The table below lists the band gap and effective hole mass of 9 crystals that contain indium. I calculated all values with revPBE in GPAW.

```
crystal          band gap (eV)  hole mass (mₑ)
ScInO3 (R3c)             2.728           1.894
AlGaInP3 (Imm2)          1.339           0.226
Al2GaInO6 (R3)           2.872           1.838
YSc2InN4 (P4mm)          0.510           0.395
AlGaInN3 (Imm2)          1.119           0.559
ScInN2 (R-3m)            1.903           0.426
AlInO3 (R-3c)            1.970           1.765
LiInTe2 (P-4m2)          0.855           0.363
InBN2 (P3m1)             0.769           0.339
```

Crystals with a larger effective hole mass mostly have a larger band gap as well. The tendency does not hold for YSc2InN4 and AlGaInP3: although the effective hole mass of YSc2InN4 (0.395 mₑ) is larger than that of AlGaInP3 (0.226 mₑ), the band gap of YSc2InN4 (0.510 eV) is smaller than that of AlGaInP3 (1.339 eV).